Calculated band gaps of crystals that contain selenium

I used GPAW with PBEsol+D3 to calculate the band gaps for 15 crystals that contain selenium. The table gives the values I obtained. For the geometry of each crystal I used structures relaxed earlier with PBEsol. Unlike the other columns, the mean atomic mass comes from the formula and not from the calculations.

```
crystal              mean atomic mass (u)  band gap (eV)
Hg3PbTe3Se (P4/mmm)                 158.8           0.00
GaAgSeS (Pm)                         72.2           0.00
InAgSe2 (R-3m)                       95.2           0.00
InAuTeSe (P4mm)                     129.6           0.00
In3SbTe5Se (Cm)                     118.3           0.00
Hg3Te2Se (P3m1)                     156.0           0.00
Al2GaInSe6 (Pm)                      71.2           0.77
AlAgSe2 (I-42d)                      73.2           1.06
Cu4SeO (P-43m)                       58.2           1.13
MgCdSe2 (P3m1)                       73.7           1.17
Zn3CdSe2S2 (Cmm2)                    66.3           1.21
MgIn2Se2S2 (C2)                      68.0           1.48
Mg3Te2Se (P3m1)                      67.8           1.77
MgSe (wurtzite)                      51.6           2.53
Be2TeSe (P-4m2)                      56.1           3.26
```

- For the 4 crystals that contain magnesium, I got a mean band gap of 1.74 eV, compared with 0.68 eV for all other crystals in the table.
- Crystals with a higher mean atomic mass mostly have a smaller band gap, though this is a tendency and not a strict rule.
- An example that breaks the pattern is MgCdSe2 compared with Al2GaInSe6. Its mean atomic mass (73.7 u) is higher than that of Al2GaInSe6 (71.2 u), and still its band gap (1.17 eV) is larger than the 0.77 eV of Al2GaInSe6.